The table lists 8 crystals of space group Immm together with their densities of states near the Fermi level, calculated with LDA in VASP 6.6.1. Structural relaxation preceded the calculations and was carried out with PBE. The column of mean atomic masses does not derive from the calculations. It follows from the composition given by the formula.

```
crystal   DOS within 0.2 eV of the Fermi level (states/eV per atom)  mean atomic mass (u)
MoB4                                                          0.084                 27.84
NiIr2Si6                                                      0.254                 67.96
NiRu2Si6                                                      0.367                 47.70
ZrTi2N3                                                       0.422                 38.16
Ta2VC3                                                        0.446                 74.81
NbPS                                                          0.618                 51.98
VPt2                                                          0.722                147.03
Cs2ZrAsP                                                      1.126                 92.59
```

The mean atomic mass and the density of states near the Fermi level tend to rise together across the table. A counterexample is provided by NiIr2Si6 and ZrTi2N3. The mean atomic mass is 67.96 u for NiIr2Si6 and 38.16 u for ZrTi2N3, so that of NiIr2Si6 is higher. The density of states near the Fermi level is 0.254 states/eV per atom for NiIr2Si6 and 0.422 states/eV per atom for ZrTi2N3, so that of NiIr2Si6 is lower. Of all crystals listed, Cs2ZrAsP has the highest density of states near the Fermi level (1.126 states/eV per atom) and MoB4 the lowest (0.084 states/eV per atom).